Given: the surface energy and mean nearest-neighbour distance of 12 films with (001) faces, as calculated with MACE-MPA-0 in MACE.

```
crystal        crystal structure    film  surface energy (J/m²)  mean nearest-neighbour distance (Å)
Co2NiSi6(001)               Immm  22.5 Å                  1.518                                 2.31
ScN(001)               rock salt   9.0 Å                  1.414                                 2.18
Al4Ga(001)                  C2/m  18.2 Å                  0.981                                 2.80
GeO2(001)               P4_2/mnm   7.3 Å                  1.958                                 1.85
PdSe2(001)                  Pa-3   6.2 Å                  0.169                                 2.45
Ba2SnO4(001)              I4/mmm  13.4 Å                  0.516                                 2.29
Fe3Ni2(001)                 C2/m  11.0 Å                  2.351                                 2.45
PdSb2(001)                  C2/c   6.0 Å                  0.540                                 2.65
NiSi(001)                   Pnma  10.9 Å                  1.891                                 2.29
HfNbO4(001)               P2_1/c  10.6 Å                  0.931                                 1.99
SrCO3(001)                  Pnma  17.0 Å                  0.749                                 1.55
Na2SO4(001)                 Fddd  12.5 Å                  0.340                                 1.74
```

Here the mean nearest-neighbour distance does not follow the surface energy in any clear pattern.